## Calculated electron affinity and band gap of films that contain aluminium

For 17 films that contain aluminium, the electron affinity and band gap were calculated in PySCF at the PBE level and are listed in the table. The crystal structures were relaxed beforehand with PBEsol.

```
crystal            crystal structure                     film  electron affinity (eV)  band gap (eV)
AlIn2Sb2P(010)                  Imm2                   11.0 Å                     4.1            0.3
AlP(110)                 zinc blende                    7.7 Å                     4.4            1.4
ScAlAsP(100)                  Pmn2_1                    6.1 Å                     4.0            0.9
AlN(110)                 zinc blende                    7.7 Å                     3.0            2.4
Al2CO(11-20)                   P-6m2                    3.5 Å                     3.0            2.5
Al3In2As5(100)                 I-4m2                    8.3 Å                     4.0            1.0
AlIn2Sb2As(11-20)               P3m1                    4.4 Å                     3.5            1.4
AlInAs2(11-20)                   R3m                    6.2 Å                     4.6            0.4
AlInP2(11-20)                    R3m                    8.0 Å                     4.2            1.5
Al5Sb3As2(100)                 I-4m2                    8.5 Å                     4.1            0.7
Al4BSb5(100)                    Imm2                    8.4 Å                     4.3            0.5
AlIn4AsP4(11-20)                 R3m                    6.2 Å                     4.8            0.6
InAlN2(010)                   Pmc2_1                   11.5 Å                     4.1            1.1
AlInSbP(11-20)                   R3m                    8.4 Å                     4.0            0.9
Al6SbAs2P3(100)                   C2                   12.0 Å                     4.5            0.9
AlGaPN(11-20)                   P3m1                    3.5 Å                     3.1            2.5
AlIn2N3(110)                       –  11 Å, Al at the surface                     4.8            0.3
```

The electron affinity and the band gap tend to move in opposite directions: where the electron affinity is larger, the band gap is usually smaller. AlInP2(11-20) and ScAlAsP(100) break the pattern. AlInP2(11-20) has the larger electron affinity, 4.2 eV to 4.0 eV, but its band gap is larger, 1.5 eV to 0.9 eV. Likewise, Al6SbAs2P3(100) has a larger electron affinity than AlIn2Sb2P(010) (4.5 eV against 4.1 eV) but a band gap that is larger (0.9 eV against 0.3 eV).